For 8 crystals that contain lanthanum I calculated the volume per atom, degree of spin polarisation near the Fermi level and density with PBEsol, using VASP. The results are in the table below. I took the mean atomic mass straight from the formula, not from the calculations.

| crystal | structure | volume per atom (Å³) | degree of spin polarisation (%) | density (g/cm³) | mean atomic mass (u) |
|---|---|---|---|---|---|
| La2MnAlO6 | C2/m | 11.3 | 99.98 | 6.691 | 46 |
| LaEuNi2O6 | P4/mmm | 10.6 | 75.19 | 7.893 | 50 |
| La2AlFeS6 | Fm-3m | 18.9 | 67.72 | 4.858 | 55 |
| La2VCuO6 | P4/mmm | 11.5 | 53.25 | 7.032 | 49 |
| LaNi4Au | P-6m2 | 15.2 | 42.15 | 10.417 | 95 |
| Li3LaMn2 | P6/mmm | 18.7 | 37.50 | 3.994 | 45 |
| LaNi4Cu | P-6m2 | 13.9 | 28.52 | 8.700 | 73 |
| KLaNbRuO6 | F-43m | 12.3 | 26.21 | 6.339 | 47 |

Where the density is higher, the mean atomic mass is usually higher too. La2MnAlO6 does not fit the trend. Compared with La2AlFeS6, its density is higher (6.691 g/cm³ against 4.858 g/cm³), while its mean atomic mass is lower (46 u against 55 u). Although the atoms of La2AlFeS6 are heavier than those of La2MnAlO6, La2AlFeS6 has the lower density, because its volume per atom is larger (18.9 Å³ against 11.3 Å³). Since density is mean atomic mass divided by volume per atom, this fully accounts for it. Averaged over the 3 crystals that contain nickel, the density is 9.003 g/cm³, against 5.783 g/cm³ for the rest.

Not every crystal here is known to be makeable. Calculations like these don't answer that question, and some of the crystals exist only on paper.